For 6 crystals that contain vanadium we compute the net spin moments per atom with RPBE, using GPAW, and collect the results in the table below. All structures enter these calculations after a prior relaxation with PBE+D3(BJ). The mean atomic mass does not come from the calculations. It follows directly from the formula.

| crystal | structure | net moment per atom (μB) | mean atomic mass (u) |
|---|---|---|---|
| V2Se2S | P-3m1 | 0.800 | 58 |
| VMoTe2SeS | P3m1 | 0.139 | 86 |
| VPtS4 | P2/m | 0.181 | 62 |
| HfVSe3S | P3m1 | 0.172 | 83 |
| VAgP2Se6 | C2 | 0.200 | 69 |
| VWSe2S2 | P-6m2 | 0.138 | 76 |

As a rule, though not without exception, the crystals with the higher mean atomic mass show the smaller net spin moment per atom. VMoTe2SeS and VWSe2S2 depart from the trend. With a mean atomic mass of 86 u, VMoTe2SeS exceeds VWSe2S2 (76 u), yet the net spin moment per atom of VMoTe2SeS, 0.139 μB, is larger than that of VWSe2S2, 0.138 μB. Among these crystals, V2Se2S has the largest net spin moment per atom, 0.800 μB, and VWSe2S2 the smallest, 0.138 μB.